**Point defects in crystals that contain gallium: distance to the site's neighbours, substitution energy and change in volume per atom**

This table lists the distance to the site's neighbours, substitution energy and change in volume per atom of 11 point defects in crystals that contain gallium. All values were calculated with PBE in Quantum ESPRESSO 7.5.

<table>
<tr><th>crystal</th><th>crystal structure</th><th>defect</th><th>mean distance to neighbours (Å)</th><th>substitution energy (eV)</th><th>change in volume (%)</th></tr>
<tr><td>AlGaO3</td><td>R-3</td><td>Pb-doped, cell of 40 atoms</td><td>2.27</td><td>7.684</td><td>4.67</td></tr>
<tr><td>Al2GaN3</td><td>Cmc2_1</td><td>Hg-doped, cell of 24 atoms</td><td>2.21</td><td>5.231</td><td>3.56</td></tr>
<tr><td>GaAlN2</td><td>Pmc2_1</td><td>Zn-doped, cell of 32 atoms</td><td>2.03</td><td>4.423</td><td>1.03</td></tr>
<tr><td>ScGaIn2O6</td><td>R3</td><td>Cd-doped, cell of 40 atoms</td><td>2.27</td><td>3.574</td><td>2.36</td></tr>
<tr><td>GaP</td><td>zinc blende</td><td>Pb-doped, cell of 32 atoms</td><td>2.67</td><td>2.321</td><td>3.07</td></tr>
<tr><td>AlGaPN</td><td>R3m</td><td>Zn-doped, cell of 28 atoms</td><td>2.00</td><td>1.518</td><td>-0.85</td></tr>
<tr><td>GaInO3</td><td>R-3</td><td>Sn-doped, cell of 40 atoms</td><td>2.11</td><td>1.217</td><td>2.66</td></tr>
<tr><td>GaAgSe2</td><td>I-42d</td><td>Mn-doped, cell of 32 atoms</td><td>2.56</td><td>0.461</td><td>0.36</td></tr>
<tr><td>GaInP2</td><td>P3m1</td><td>Zn-doped, cell of 36 atoms</td><td>2.38</td><td>0.309</td><td>-1.70</td></tr>
<tr><td>GaIn2P3</td><td>P3m1</td><td>Mg-doped, cell of 24 atoms</td><td>2.51</td><td>0.121</td><td>-0.75</td></tr>
<tr><td>GaIn3Br3</td><td>Pm-3m</td><td>Ge-doped, cell of 28 atoms</td><td>2.97</td><td>-0.064</td><td>-1.14</td></tr>
</table>

Pb-doped AlGaO3 has the highest substitution energy in the table, at 7.684 eV. The lowest substitution energy belongs to Ge-doped GaIn3Br3, at -0.064 eV. As a rule, the substitution energy is higher where the change in volume per atom is larger. This is a tendency, not a strict law. Compare Pb-doped GaP with Zn-doped GaAlN2. Although Pb-doped GaP has the larger change in volume per atom (3.07 %, against 1.03 %), its substitution energy of 2.321 eV is lower than the 4.423 eV of Zn-doped GaAlN2. On average, the substitution energy is 4.714 eV for the 4 crystals that contain aluminium, and 1.134 eV for the rest. Only neutral defects are included, and the energies assume atoms are exchanged with the pure elements.